# Table of Fermi velocity and density of states near the Fermi level for crystals of space group P-6m2

This table collects calculated Fermi velocity and density of states near the Fermi level for 8 crystals of space group P-6m2. The method throughout is PBE, and the program is GPAW. Before these calculations, the structures had been relaxed with another method, PBEsol. The mean atomic mass is not a result of the calculations. It follows directly from the chemical formula.

```
crystal	mean atomic mass (u)	mean Fermi velocity (×10⁵ m/s)	DOS within 0.2 eV of the Fermi level (states/eV per atom)
AgAu2Sn	155.1	7.66	0.506
TaMoC2	75.2	3.62	0.511
TiTaSi2	71.2	6.64	0.415
InAgAu2	154.2	10.39	0.287
Cu3Ge	65.8	10.83	0.263
AgAu2Ge	143.6	8.35	0.440
NiCu3	62.3	5.51	0.506
NiAg3	95.6	5.40	0.568
```

Of the crystals listed, Cu3Ge has the highest Fermi velocity, at 10.83 ×10⁵ m/s, and TaMoC2 has the lowest Fermi velocity, at 3.62 ×10⁵ m/s. As a rule, crystals with a higher density of states near the Fermi level have a lower Fermi velocity, though the tendency is not strict. Compare AgAu2Sn with TiTaSi2: the density of states near the Fermi level of AgAu2Sn is higher (0.506 states/eV per atom against 0.415 states/eV per atom), while its Fermi velocity is higher (7.66 ×10⁵ m/s against 6.64 ×10⁵ m/s). This runs against the tendency.